Crystals with the rutile structure: mean nearest-neighbour distance, lattice parameter c, minimum optical phonon frequency and maximum zone-centre phonon frequency without LO shift

Please find below the mean nearest-neighbour distance, lattice parameter c, minimum optical phonon frequency and maximum zone-centre phonon frequency without LO shift of 8 crystals with the rutile structure, which I calculated with LDA in Quantum ESPRESSO 7.5.

| crystal | mean nearest-neighbour distance (Å) | c (Å) | min. optical phonon at Γ (cm⁻¹) | max. phonon at Γ, no LO shift (cm⁻¹) |
|---|---|---|---|---|
| MgC2 | 1.538 | 4.840 | -111.12 | 1980 |
| MgF2 | 1.952 | 3.015 | 74.58 | 525 |
| HfO2 | 2.062 | 3.183 | 98.49 | 811 |
| SnO2 | 2.046 | 3.194 | 100.10 | 755 |
| GeO2 | 1.873 | 2.868 | 148.83 | 840 |
| MgH2 | 1.905 | 2.974 | 183.91 | 1504 |
| SiO2 | 1.750 | 2.655 | 217.68 | 947 |
| BeH2 | 1.553 | 2.283 | 249.10 | 1771 |

Of the crystals in the table, HfO2 has the largest mean nearest-neighbour distance, at 2.062 Å, and MgC2 has the smallest mean nearest-neighbour distance, at 1.538 Å. There is a general tendency for the maximum zone-centre phonon frequency without LO shift to be lower where the mean nearest-neighbour distance is larger. For HfO2 and MgF2 the tendency is reversed. The mean nearest-neighbour distance is 2.062 Å for HfO2 and 1.952 Å for MgF2, while the maximum zone-centre phonon frequency without LO shift is 811 cm⁻¹ and 525 cm⁻¹, so that the maximum zone-centre phonon frequency without LO shift of HfO2 is higher despite its larger mean nearest-neighbour distance. In the series SiO2 1.750 Å, GeO2 1.873 Å, SnO2 2.046 Å, where only one element changes down a group of the periodic table, the mean nearest-neighbour distance rises at each step.

Regarding the phonon frequencies listed in the table, please read any negative entry as an imaginary frequency. Such a mode means the structure, as given, is not stable.